**Calculated basal-plane products of resistivity and mean free path for crystals of space group P3m1**

The basal-plane products of resistivity and mean free path of 10 crystals of space group P3m1 were computed in VASP at the PBEsol level and are listed here. Of the quantities shown, the mean atomic mass is the one set by the formula alone.

| crystal | mean atomic mass (u) | basal-plane product of resistivity and mean free path (×10⁻¹⁶ Ω m²) |
|---|---|---|
| AuPdSnBi | 157.77 | 9.696 |
| AlPtIr | 138.09 | 7.459 |
| Ta3WC2 | 125.12 | 15.140 |
| Cu2AgIr | 106.80 | 6.539 |
| PdTeSe | 104.33 | 12.146 |
| TiTa3N2 | 103.12 | 12.048 |
| MnNiPt | 102.90 | 5.797 |
| VW2CN2 | 76.44 | 11.572 |
| Al3CuIr | 67.34 | 13.892 |
| AlCoCu2 | 53.25 | 8.582 |

No clear link between the mean atomic mass and the basal-plane product of resistivity and mean free path appears in these data.